Formation energy, transverse speed of sound and mean nearest-neighbour distance of crystals that contain zinc

Calculations with PET-OMat-S in UPET give the formation energy, transverse speed of sound and mean nearest-neighbour distance of the 15 crystals that contain zinc listed here. The mean atomic mass follows from the formula alone and does not come from the calculations.

| crystal | structure | mean atomic mass (u) | formation energy (eV/atom) | transverse speed of sound (km/s) | mean nearest-neighbour distance (Å) |
|---|---|---|---|---|---|
| MgSc4ZnSe8 | F-43m | 64 | −1.485 | 2.272 | 2.59 |
| Cs6ZnSe4 | P6_3mc | 107 | −1.063 | 1.339 | 3.15 |
| ZnBeS2 | P6_3mc | 35 | −0.891 | 3.667 | 2.18 |
| ZnAlCdAgS4 | I-4 | 55 | −0.751 | 2.388 | 2.36 |
| Zn2TeSe | P-4m2 | 84 | −0.573 | 2.099 | 2.55 |
| Zn2Cd3Te2Se2S | Cm | 91 | −0.562 | 1.846 | 2.57 |
| ZnAlPdPt5 | I2_12_12_1 | 147 | −0.512 | 1.936 | 2.75 |
| ZnCd2Te2Se | Imm2 | 104 | −0.505 | 1.755 | 2.70 |
| ZnCdTe2 | R3m | 108 | −0.451 | 1.722 | 2.73 |
| ZnGaInTe4 | I-4 | 109 | −0.388 | 1.727 | 2.71 |
| K3ZnHg2Sb3 | R32 | 105 | −0.348 | 1.595 | 3.07 |
| ZnSiAsP | Cc | 50 | −0.256 | 3.486 | 2.33 |
| Mn3ZnTe4 | P-43m | 93 | −0.186 | 1.670 | 2.72 |
| Zn4Al5Au | Cm | 59 | 0.000 | 1.748 | 2.62 |
| ZnSiH6 | Imma | 12 | 0.166 | 3.101 | 1.62 |

There is a tendency for the mean nearest-neighbour distance to be smaller where the transverse speed of sound is higher. The trend does not hold everywhere. Compared with ZnGaInTe4, ZnAlPdPt5 has a higher transverse speed of sound (1.936 km/s against 1.727 km/s), but its mean nearest-neighbour distance is larger (2.75 Å against 2.71 Å). The transverse speed of sound ranges from 1.339 km/s for Cs6ZnSe4 to 3.667 km/s for ZnBeS2.